The table below gives the volume per atom, entropy at 298 K, bulk modulus and longitudinal speed of sound of 8 crystals that contain selenium. All values were calculated with PET-OMAD-S in UPET.

| crystal | structure | volume per atom (Å³) | entropy at 298 K (J/(K·mol of atoms)) | bulk modulus (GPa) | longitudinal speed of sound (km/s) |
|---|---|---|---|---|---|
| FeSe2 | Pnnm | 15.885 | 26.7 | 127 | 5.8 |
| HfGeSe | P4/nmm | 18.320 | 34.4 | 113 | 4.5 |
| MgZn3Se4 | P-43m | 23.290 | 35.8 | 57 | 4.3 |
| La4PSe3 | Pm-3m | 27.201 | 40.1 | 75 | 4.1 |
| Zn3HgSe4 | P-43m | 23.842 | 39.5 | 59 | 3.8 |
| KNa7Se4 | P-43m | 27.416 | 39.0 | 23 | 3.8 |
| Cd3TeSe2 | P-3m1 | 23.848 | 47.9 | 62 | 3.6 |
| ZnHgSe2 | R3m | 25.443 | 43.4 | 55 | 3.4 |

The highest longitudinal speed of sound in the table belongs to FeSe2, at 5.8 km/s. The lowest belongs to ZnHgSe2, at 3.4 km/s. As a rule, the entropy at 298 K is lower where the longitudinal speed of sound is higher, though the rule is not strict. The tendency does not hold for La4PSe3 and KNa7Se4. With 4.1 km/s against 3.8 km/s, La4PSe3 has the higher longitudinal speed of sound, but with 40.1 J/(K·mol of atoms) against 39.0 J/(K·mol of atoms), its entropy at 298 K is higher.